# Maximum gap near the Fermi level, change in volume per atom and distance to the site's neighbours for a set of point defects in crystals that contain selenium

For 15 point defects in crystals that contain selenium, the maximum gap near the Fermi level, change in volume per atom and distance to the site's neighbours were calculated with r2SCAN in VASP 6.6.1, and the results are collected in the table.

```json
[
  {"crystal": "Cd3TeSe2", "crystal structure": "P3m1", "defect": "25% P", "max. gap near the Fermi level (eV)": 0.3, "change in volume (%)": -2.4, "mean distance to neighbours (Å)": 2.58},
  {"crystal": "Zn8Se3S5", "crystal structure": "P3m1", "defect": "12.5% Cu", "max. gap near the Fermi level (eV)": 1.3, "change in volume (%)": -1.5, "mean distance to neighbours (Å)": 2.35},
  {"crystal": "LuTlSe2", "crystal structure": "R-3m", "defect": "7.14% P", "max. gap near the Fermi level (eV)": 1.2, "change in volume (%)": -1.4, "mean distance to neighbours (Å)": 2.76},
  {"crystal": "PbSe", "crystal structure": "rock salt", "defect": "Ge-doped, cell of 32 atoms", "max. gap near the Fermi level (eV)": 0.6, "change in volume (%)": -0.4, "mean distance to neighbours (Å)": 3.02},
  {"crystal": "Ge4Te3Se", "crystal structure": "Pm", "defect": "Sb-doped, cell of 32 atoms", "max. gap near the Fermi level (eV)": 0.3, "change in volume (%)": 0.4, "mean distance to neighbours (Å)": 2.75},
  {"crystal": "Na2MgSe2", "crystal structure": "Ibam", "defect": "As-doped, cell of 30 atoms", "max. gap near the Fermi level (eV)": 1.6, "change in volume (%)": 0.4, "mean distance to neighbours (Å)": 2.97},
  {"crystal": "Sn2SeS3", "crystal structure": "Imm2", "defect": "Br-doped, cell of 24 atoms", "max. gap near the Fermi level (eV)": 0.9, "change in volume (%)": 0.5, "mean distance to neighbours (Å)": 2.90},
  {"crystal": "Zn3CdSeS3", "crystal structure": "R3m", "defect": "8.33% Au", "max. gap near the Fermi level (eV)": 1.6, "change in volume (%)": 0.6, "mean distance to neighbours (Å)": 2.50},
  {"crystal": "MgSe", "crystal structure": "rock salt", "defect": "Sb-doped, cell of 32 atoms", "max. gap near the Fermi level (eV)": 1.7, "change in volume (%)": 2.0, "mean distance to neighbours (Å)": 2.84},
  {"crystal": "Mg2SeS", "crystal structure": "P-4m2", "defect": "I-doped, cell of 32 atoms", "max. gap near the Fermi level (eV)": 3.2, "change in volume (%)": 2.2, "mean distance to neighbours (Å)": 2.95},
  {"crystal": "MgHgSe2", "crystal structure": "R3m", "defect": "Br-doped, cell of 28 atoms", "max. gap near the Fermi level (eV)": 0.5, "change in volume (%)": 2.4, "mean distance to neighbours (Å)": 2.93},
  {"crystal": "MgCd2Te2Se", "crystal structure": "P3m1", "defect": "Br-doped, cell of 24 atoms", "max. gap near the Fermi level (eV)": 0.9, "change in volume (%)": 2.7, "mean distance to neighbours (Å)": 2.91},
  {"crystal": "Mg7SeS6", "crystal structure": "Imm2", "defect": "8.33% Sb", "max. gap near the Fermi level (eV)": 1.5, "change in volume (%)": 3.2, "mean distance to neighbours (Å)": 2.78},
  {"crystal": "Zn2Cd2SeS3", "crystal structure": "Pm", "defect": "16.7% Sb", "max. gap near the Fermi level (eV)": 0.7, "change in volume (%)": 4.6, "mean distance to neighbours (Å)": 2.62},
  {"crystal": "Na4SeSO8", "crystal structure": "F222", "defect": "Cl-doped, cell of 28 atoms", "max. gap near the Fermi level (eV)": 3.0, "change in volume (%)": 7.8, "mean distance to neighbours (Å)": 2.68}
]
```

No consistent pattern links the change in volume per atom to the distance to the site's neighbours in these data. A mean distance to the site's neighbours of 2.49 Å is found for the 3 crystals that contain zinc, against 2.84 Å for all other entries. Among these crystals, the distance to the site's neighbours is largest for Ge-doped PbSe and smallest for Zn8Se3S5 with 12.5% Cu, at 3.02 Å and 2.35 Å respectively.